All values of minimum direct gap and surface energy in the table refer to 9 films that contain germanium and were computed with GPAW 26.7.0 at the PBEsol level.

| crystal | crystal structure | film | minimum direct gap (eV) | surface energy (J/m²) |
|---|---|---|---|---|
| CdGeAs2(110) | I-42d | 6.3 Å | 0.45 | 0.6 |
| Ge3SnTe4(010) | Cm | 10.6 Å | 0.54 | 0.4 |
| GeS(11-20) | R3m | 22.6 Å | 0.58 | 0.4 |
| Ge2BiSbTe5(010) | Cm | 6.0 Å | 0.64 | 0.1 |
| BeGeAs2(11-20) | P3m1 | 9.5 Å | 0.72 | 0.7 |
| Ge5Te3S2(010) | Cm | 8.0 Å | 0.77 | 0.3 |
| MgGeSe3(11-20) | R3c | 9.9 Å | 1.10 | 0.1 |
| MgGeAs2(010) | Pna2_1 | 8.4 Å | 1.26 | 0.5 |
| GeO2(0001) | P3_121 | 7.6 Å | 2.84 | 0.8 |

Within this table, the minimum direct gap and the surface energy show no clear relation to each other. Averaged over the 3 crystals that contain tellurium, the surface energy is 0.3 J/m², compared with 0.5 J/m² for the others.